# Ionisation energy and band gap computed for films with (11-20) faces

The ionisation energy and band gap given here for 13 films with (11-20) faces are results of PBE+D4 calculations carried out with CP2K 2026.2. The crystal structures were relaxed with PBEsol before these calculations.

| crystal | crystal structure | film | ionisation energy (eV) | band gap (eV) |
|---|---|---|---|---|
| GaIn4As5(11-20) | R3m | 8.5 Å | 4.80 | 0.96 |
| GaInSb2(11-20) | R3m | 8.9 Å | 4.50 | 0.67 |
| GaBP2(11-20) | P3m1 | 7.0 Å | 5.22 | 0.97 |
| Ga2AsP(11-20) | P3m1 | 7.8 Å | 5.26 | 1.57 |
| Zn2SeS(11-20) | P3m1 | 5.8 Å | 6.06 | 2.60 |
| AlInTeC(11-20) | R3m | 7.1 Å | 4.57 | 0.45 |
| GaAlN2(11-20) | P3m1 | 4.7 Å | 5.44 | 1.65 |
| MgZnSe2(11-20) | P3m1 | 6.1 Å | 6.00 | 2.51 |
| LiAgF2(11-20) | P6_3/mmc | 7.3 Å | 6.29 | 1.87 |
| InCuO2(11-20) | P6_3/mmc | 6.6 Å | 4.60 | 0.23 |
| In2AsN(11-20) | P3m1 | 7.7 Å | 4.89 | 0.40 |
| CaSb2O6(11-20) | P-31m | 7.9 Å | 7.07 | 1.59 |
| Ga2InSb2As(11-20) | P3m1 | 4.3 Å | 4.80 | 1.15 |

CaSb2O6(11-20) has the highest ionisation energy of the table, 7.07 eV, and GaInSb2(11-20) the lowest, 4.50 eV. The band gap mostly increases along with the ionisation energy.

This does not hold for CaSb2O6(11-20) and MgZnSe2(11-20). The ionisation energy of CaSb2O6(11-20) is higher, 7.07 eV against 6.00 eV, while its band gap is smaller, 1.59 eV against 2.51 eV. Crystals that contain indium, 6 in number, have a mean ionisation energy of 4.69 eV. For the others the mean is 5.91 eV.